Calculations with PBE, carried out in VASP, provide the minimum direct gap, mean nearest-neighbour distance, lattice parameter c and density of the 7 crystals of space group F222 that contain oxygen listed in the table below.

```
crystal   minimum direct gap (eV)  mean nearest-neighbour distance (Å)    c (Å)  density (g/cm³)
VAlAg4O6                      0.2                                1.988  18.4643              6.7
HfSiO4                        4.8                                1.734  16.5847              4.0
Na4VAlO6                      1.6                                2.022  18.0681              3.5
SnSiO4                        2.5                                1.736  16.2115              3.3
SiCO4                         6.3                                1.458  13.7602              2.7
ZrSiO4                        4.8                                1.741  16.7272              2.6
TiSiO4                        3.7                                1.694  15.8912              2.3
```

The largest lattice parameter c in the table belongs to VAlAg4O6, at 18.4643 Å, while the smallest is that of SiCO4, at 13.7602 Å. The lattice parameter c and the mean nearest-neighbour distance tend to increase together: crystals with a larger lattice parameter c mostly show a larger mean nearest-neighbour distance. VAlAg4O6 departs from this tendency: its lattice parameter c is larger than that of Na4VAlO6 (18.4643 Å against 18.0681 Å), yet its mean nearest-neighbour distance is smaller (1.988 Å against 2.022 Å). Replacing one element by the next member of its group, as in TiSiO4 15.8912 Å, ZrSiO4 16.7272 Å, HfSiO4 16.5847 Å, does not move the lattice parameter c steadily in one direction.